# Calculated maximum atomic spin moment and band gap for crystals that contain barium

Here we have 7 crystals that contain barium, and the table gives their maximum atomic spin moment and band gap as we calculate them with SCAN in VASP. The structures we start from come out of an earlier relaxation with HSE06, not with the method used here. One column is not a calculated result: the mean atomic mass, which we read off the formula.

```
crystal,structure,max. spin moment of an atom (μB),band gap (eV),mean atomic mass (u)
Ba2RuBO6,Fm-3m,0.00,0.000,48
Ba2AlRuO6,Fm-3m,0.00,0.000,50
Ba2TlRuO6,Fm-3m,0.00,0.000,68
BaCaRuBO6,F-43m,1.78,0.281,39
BaCaAlRuO6,F-43m,1.91,0.593,40
BaCaGaRuO6,F-43m,1.94,0.820,44
BaCaInRuO6,F-43m,2.00,1.101,49
```

The band gap increases all the way along this series, where only one element moves down its group: BaCaAlRuO6 0.593 eV, BaCaGaRuO6 0.820 eV, BaCaInRuO6 1.101 eV.